The table lists elastic constant C12, density, band gap and Debye temperature for 11 crystals that contain thallium, calculated with PBEsol in VASP. PBEsol usually underestimates band gaps compared with measurement.

```
crystal         structure  C12 (GPa)  density (g/cm³)  band gap (eV)  elastic Debye temperature (K)
KTlCl2              P-3m1       16.2            4.189           3.53                          147.5
Na2Tl              P6/mmm       11.9            5.022           0.00                          130.8
TlCuS2              P-4m2       38.0            6.320           0.00                          223.9
TlCdSbS               R3m       35.0            6.345           0.00                          161.4
YTlSe2               R-3m       22.5            6.742           0.94                          214.9
TlI             rock salt        3.7            6.743           1.77                          101.1
TlCu2S2            I4/mmm       34.6            7.183           0.00                          218.2
NaTlO2               R-3m       73.2            7.983           0.64                          321.0
Li2TlPb           Heusler       29.4            8.456           0.00                          153.6
TlBiO3   cubic perovskite       62.4           10.016           0.00                          317.9
Cr2Tl              I4/mmm      104.8           11.675           0.00                          336.5
```

Of all entries, Cr2Tl shows the highest elastic constant C12 (104.8 GPa) and TlI the lowest (3.7 GPa). Crystals with a higher elastic constant C12 mostly have a higher Debye temperature as well. Compare TlCdSbS and YTlSe2: elastic constant C12 is 35.0 GPa and 22.5 GPa, Debye temperature is 161.4 K and 214.9 K. So TlCdSbS has the higher elastic constant C12 but the lower Debye temperature.